### Crystals that contain molybdenum: bulk modulus, elastic constant C33 and maximum zone-centre phonon frequency without LO shift

This table collects the calculated bulk modulus, elastic constant C33 and maximum zone-centre phonon frequency without LO shift of 7 crystals that contain molybdenum. All values come from SevenNet-l3i5 calculations carried out in SevenNet.

| crystal | bulk modulus (GPa) | C33 (GPa) | max. phonon at Γ, no LO shift (cm⁻¹) |
|---|---|---|---|
| Hf3CrMo2N6 (P3m1) | 238 | 619.13 | 573.65 |
| ReMoP2 (P-3m1) | 211 | 433.22 | 432.19 |
| CrWMoN3 (R32) | 314 | 674.00 | 619.99 |
| Ti2NbMoN4 (P3m1) | 284 | 614.88 | 654.18 |
| Mo4SeS7 (R3m) | 67 | 79.37 | 390.08 |
| TiTa2Mo2C5 (I4/mmm) | 294 | 525.15 | 714.22 |
| NbCr2MoN2 (P4mm) | 189 | 227.39 | 601.26 |

Where the maximum zone-centre phonon frequency without LO shift is higher, the bulk modulus is generally higher too. One departure from the tendency involves Ti2NbMoN4 and CrWMoN3. Although Ti2NbMoN4 has the higher maximum zone-centre phonon frequency without LO shift of the two, at 654.18 cm⁻¹ against 619.99 cm⁻¹, its bulk modulus of 284 GPa is lower than the 314 GPa of CrWMoN3. The mean maximum zone-centre phonon frequency without LO shift is 612.27 cm⁻¹ for the 4 crystals that contain nitrogen and 512.16 cm⁻¹ for the remainder. It should be borne in mind that calculations such as these do not establish whether the crystals can be made. Several exist only on paper.